**Elastic constant C33 and formation energy across crystals of space group I4mm**

Below are 9 crystals of space group I4mm with their elastic constant C33 and formation energy, all computed at the PET-MAD-S 1.6 level using UPET 0.3.1.

```
crystal     C33 (GPa)  formation energy (eV/atom)
AlGaInSb3          82                     -0.0072
CdIrSi3           285                     -0.1250
HfTi2CN2          491                     -1.7101
TiTaNbC3          575                     -0.8604
Ti3W2MoSi3        239                     -0.2304
ZrHf2C2N          498                     -1.4303
AlWBi             165                      0.5472
ZrHf2Nb2N5        473                     -1.6352
ScIrSi3           269                     -0.6618
```

The highest elastic constant C33 in the table belongs to TiTaNbC3 (575 GPa), the lowest to AlGaInSb3 (82 GPa). Crystals with a higher formation energy tend to have a lower elastic constant C33. TiTaNbC3 runs against this trend: its formation energy is higher than that of HfTi2CN2 (-0.8604 eV/atom against -1.7101 eV/atom), yet its elastic constant C33, at 575 GPa, is higher than the 491 GPa of HfTi2CN2. Taken as a group, the 3 crystals that contain carbon have a mean elastic constant C33 of 521 GPa, while the others have one of 252 GPa.